### Point defects in crystals that contain iodine and their distance to the site's neighbours, maximum atomic spin moment and gap between filled and empty levels

The calculations used PBEsol in VASP 6.6.1 and cover 6 point defects in crystals that contain iodine. For each, the table gives the distance to the site's neighbours, maximum atomic spin moment and gap between filled and empty levels.

```
crystal,crystal structure,defect,mean distance to neighbours (Å),max. spin moment of an atom (μB),gap between filled and empty levels (eV)
LiIO3,P6_3,16.7% N,2.09,0.52,0.19
KI,Immm,"12.5% Te, −2.25% biaxial strain in the (110) plane",3.50,0.41,0.00
NaI,rock salt,12.5% Te,3.20,0.39,0.00
CsRbAg4I6,Amm2,16.7% Te,2.65,0.34,0.06
Ca2AsI,P3m1,11.1% Sn,3.07,0.25,0.00
ZnI2O6,P2_1,12.5% Si,1.63,0.17,0.13
```

There is a tendency for the distance to the site's neighbours to be smaller where the gap between filled and empty levels is larger. The tendency does not hold for LiIO3 with 16.7% N and ZnI2O6 with 12.5% Si. Although LiIO3 with 16.7% N has a larger gap between filled and empty levels, 0.19 eV compared with 0.13 eV, its distance to the site's neighbours of 2.09 Å is larger than the 1.63 Å of ZnI2O6 with 12.5% Si.